**Data for films with (001) faces: electron affinity, band gap and ionisation energy**

Listed here are the electron affinity, band gap and ionisation energy of 11 films with (001) faces, each value calculated with PBEsol in SIESTA 5.4.2. Before the calculations, the crystal structures had been relaxed with PBE.

```
crystal          crystal structure             film  electron affinity (eV)  band gap (eV)  ionisation energy (eV)
Al2Ga2SiO8(001)               C2/m           15.0 Å                   5.127          1.551                   6.678
CoSe2(001)                    Pa-3            5.8 Å                   4.701          0.241                   4.943
ZnWO4(001)                    P2/c            7.5 Å                   4.696          2.672                   7.368
HfO2(001)                     Pbca           10.2 Å                   3.551          3.592                   7.142
MgSiO3(001)                   Pnma            9.7 Å                   3.407          3.298                   6.705
ScTaO4(001)                   P2/c            7.7 Å                   3.352          2.928                   6.280
Ge(001)                    diamond  4.3 Å, H-capped                   3.258          2.165                   5.422
NaSb(001)                   P2_1/c           16.7 Å                   2.556          0.638                   3.194
LuNbO4(001)                   P2_1            5.3 Å                   1.380          2.383                   3.763
ZrHfO4(001)                   P2_1            5.3 Å                   1.002          2.783                   3.785
Y2HfO5(001)                   Cmcm            5.4 Å                   0.957          2.919                   3.876
```

The electron affinity of Al2Ga2SiO8(001), 5.127 eV, is the largest in the table, and that of Y2HfO5(001), 0.957 eV, is the smallest. As a rule, the ionisation energy and the electron affinity rise together in this table, though not in every case. The tendency does not hold for MgSiO3(001) and CoSe2(001). The ionisation energy of MgSiO3(001) is higher (6.705 eV against 4.943 eV), but its electron affinity (3.407 eV) is smaller than that of CoSe2(001) (4.701 eV). For the crystals that contain hafnium, 3 in all, the electron affinity averages 1.837 eV, while the others average 3.560 eV. The crystals Al2Ga2SiO8(001) and MgSiO3(001) have nearly the same ionisation energy (6.678 eV and 6.705 eV), but their electron affinity differs clearly: 5.127 eV against 3.407 eV.